Listed below are 11 crystals of three elements with their density of states near the Fermi level, Fermi velocity and mean nearest-neighbour distance, as obtained from r2SCAN+rVV10 calculations in VASP. The mean atomic mass derives from the composition alone and was not part of the calculations.

| crystal | structure | DOS within 0.2 eV of the Fermi level (states/eV per atom) | mean atomic mass (u) | mean Fermi velocity (×10⁵ m/s) | mean nearest-neighbour distance (Å) |
|---|---|---|---|---|---|
| Ni2AsI | R3m | 1.09 | 79.80 | 2.6 | 2.3573 |
| SrFeO2 | P4/mmm | 0.29 | 43.87 | 3.1 | 2.1317 |
| Cr2SbTe | P-6m2 | 0.29 | 88.34 | 4.6 | 2.7940 |
| ZnCuO2 | P4mm | 0.21 | 40.23 | 5.7 | 1.9499 |
| ZrZnCu2 | Heusler | 0.31 | 70.92 | 6.0 | 2.6606 |
| ZrZnAg2 | Heusler | 0.34 | 93.09 | 6.0 | 2.8297 |
| TiWN2 | R-3m | 0.50 | 64.93 | 6.2 | 2.1182 |
| Ni2CuSn | F-43m | 0.52 | 74.91 | 6.5 | 2.5606 |
| SiSnC2 | Pmm2 | 0.30 | 42.70 | 6.5 | 1.8400 |
| GaAlAs2 | P4/mmm | 0.48 | 61.64 | 6.7 | 2.6297 |
| GaCuS2 | P4/mmm | 0.36 | 49.35 | 7.0 | 2.4661 |

Across the table, the mean nearest-neighbour distance ranges from 1.8400 Å for SiSnC2 to 2.8297 Å for ZrZnAg2. A higher mean atomic mass mostly goes with a larger mean nearest-neighbour distance in this set. Against the trend, Ni2AsI, although its mean atomic mass (79.80 u) is higher than that of GaAlAs2 (61.64 u), has a mean nearest-neighbour distance of 2.3573 Å, which is smaller than the 2.6297 Å of GaAlAs2.